Mean nearest-neighbour distance and degree of spin polarisation near the Fermi level of crystals that contain chlorine

The table lists the mean nearest-neighbour distance and degree of spin polarisation near the Fermi level of 8 crystals that contain chlorine, as calculated with PBEsol in Quantum ESPRESSO.

\begin{tabular}{lrrr}
\hline
crystal & structure & mean nearest-neighbour distance (Å) & degree of spin polarisation (\%) \\
\hline
K2MoCl6 & Fm-3m & 2.60 & 100.0 \\
Cs2MnTlCl6 & Fm-3m & 2.70 & 100.0 \\
VCl2 & fluorite & 2.64 & 100.0 \\
CsCuCl3 & P6\_3/mmc & 2.63 & 88.1 \\
CoCl3 & ReO3 type & 2.28 & 78.2 \\
Mn2PCl & R-3m & 2.39 & 18.9 \\
FeCuCl4 & Cmmm & 2.35 & 7.4 \\
Mn3NCl3 & Pm-3m & 2.41 & 2.3 \\
\hline
\end{tabular}

Crystals with a larger mean nearest-neighbour distance tend to have a higher degree of spin polarisation near the Fermi level as well. One departure is seen for Mn3NCl3, whose mean nearest-neighbour distance of 2.41 Å is larger than the 2.28 Å of CoCl3, while its degree of spin polarisation near the Fermi level of 2.3 % is lower than the 78.2 % of CoCl3.